# Scandium-doped crystals compared by density of states near the Fermi level and change in volume per atom

Calculations with LDA in VASP give the density of states near the Fermi level and change in volume per atom shown here. The set holds 7 scandium-doped crystals.

| crystal | crystal structure | defect | DOS within 0.4 eV of the Fermi level (states/eV per atom) | change in volume (%) |
|---|---|---|---|---|
| SiGe2Sn | P3m1 | Sc-doped, cell of 36 atoms | 0.1 | 0.082 |
| HfC | rock salt | Sc-doped, cell of 32 atoms | 0.2 | −0.033 |
| La3YAs4 | I4/mmm | Sc-doped, cell of 32 atoms | 0.2 | −0.744 |
| ZrHfN2 | P-3m1 | Sc-doped, cell of 32 atoms | 0.2 | −0.373 |
| YAg2 | I4/mmm | Sc-doped, cell of 27 atoms | 0.4 | −1.292 |
| ZrHf2Al | Pmm2 | Sc-doped, cell of 32 atoms | 0.9 | 0.158 |
| ZrCo2 | cubic Laves | Sc-doped, cell of 24 atoms | 1.2 | −0.387 |

Of all the crystals here, Sc-doped ZrCo2 has the highest density of states near the Fermi level. Its value is 1.2 states/eV per atom. The lowest density of states near the Fermi level is that of Sc-doped SiGe2Sn, 0.1 states/eV per atom. Change in volume per atom and density of states near the Fermi level do not follow each other in any clear way in this set. Split the table in two. The 3 crystals that contain zirconium average 0.8 states/eV per atom in density of states near the Fermi level, the others 0.2 states/eV per atom.